# Calculation of ionisation energy and minimum direct gap for films with (11-20) faces

This table contains 12 films with (11-20) faces. Their ionisation energy and minimum direct gap were computed in VASP with HSE06+D3(BJ). The structures used here had been relaxed beforehand with PBE.

| crystal | crystal structure | film | ionisation energy (eV) | minimum direct gap (eV) |
|---|---|---|---|---|
| ZnCd2S3(11-20) | P3m1 | 6.1 Å | 6.6 | 2.94 |
| Ga2SiTe(11-20) | P3m1 | 8.3 Å | 5.2 | 1.52 |
| In3As2P(11-20) | P3m1 | 8.6 Å | 5.4 | 1.56 |
| Al2GaAsP2(11-20) | P3m1 | 7.9 Å | 5.9 | 2.18 |
| Al3SbAsP(11-20) | P3m1 | 6.2 Å | 5.6 | 0.75 |
| Al4AsP3(11-20) | R3m | 9.8 Å | 6.0 | 1.87 |
| MgZnO2(11-20) | P3m1 | 8.2 Å | 6.9 | 3.70 |
| LiCl(11-20) | wurtzite | 5.9 Å | 8.5 | 7.05 |
| CuCl(11-20) | wurtzite | 7.6 Å | 6.3 | 3.12 |
| RbKH2(11-20) | R-3m | 6.2 Å | 3.9 | 3.06 |
| GaInSb2(11-20) | P3m1 | 9.1 Å | 5.1 | 1.54 |
| GaInAs2(11-20) | P3m1 | 8.4 Å | 5.5 | 1.75 |

Where the ionisation energy is higher, the minimum direct gap is mostly larger too. An exception is found in Al3SbAsP(11-20) and RbKH2(11-20): the ionisation energy of Al3SbAsP(11-20) is higher (5.6 eV against 3.9 eV), yet its minimum direct gap is smaller (0.75 eV against 3.06 eV).

Averaged over the 5 crystals that contain arsenic, the minimum direct gap is 1.62 eV, while the remaining crystals average 3.28 eV. The minimum direct gap ranges from 0.75 eV for Al3SbAsP(11-20) to 7.05 eV for LiCl(11-20).